## Values of density and lattice parameter a in a set of crystals of space group P-43m that contain arsenic

We calculated the density and lattice parameter a of 14 crystals of space group P-43m that contain arsenic with PBE, using VASP, and list them in the following table. The mean atomic mass was obtained from the formula of each crystal, not calculated.

```
crystal   density (g/cm³)  a (Å)  mean atomic mass (u)
Ga4Sb3As            5.248   6.11                    90
AlIn3As4            4.984   6.06                    84
In3BAs4             5.447   5.84                    82
Al3InAs4            4.133   5.84                    62
Ga3AlAs4            4.685   5.74                    67
Ti3As4              4.170   5.61                    63
Ga4BAs3             5.028   5.54                    64
SiAs5               3.948   5.53                    67
Al3BAs4             3.876   5.51                    49
As4Se               4.270   5.28                    76
AlB3As4             4.567   5.07                    45
AsSe4               5.368   4.94                    78
B3As4               5.044   4.78                    47
B4As3N              5.007   4.54                    35
```

- B4As3N sits at the bottom of the lattice parameter a range with 4.54 Å, and Ga4Sb3As at the top with 6.11 Å.
- The lattice parameter a is usually larger where the mean atomic mass is higher.
- The trend does not hold for AsSe4 and Al3InAs4, among others: AsSe4 has the higher mean atomic mass of the two (78 u against 62 u) but a smaller lattice parameter a (4.94 Å against 5.84 Å).

As PBE usually gives slightly larger volumes than measured, the densities here are likely slightly too low.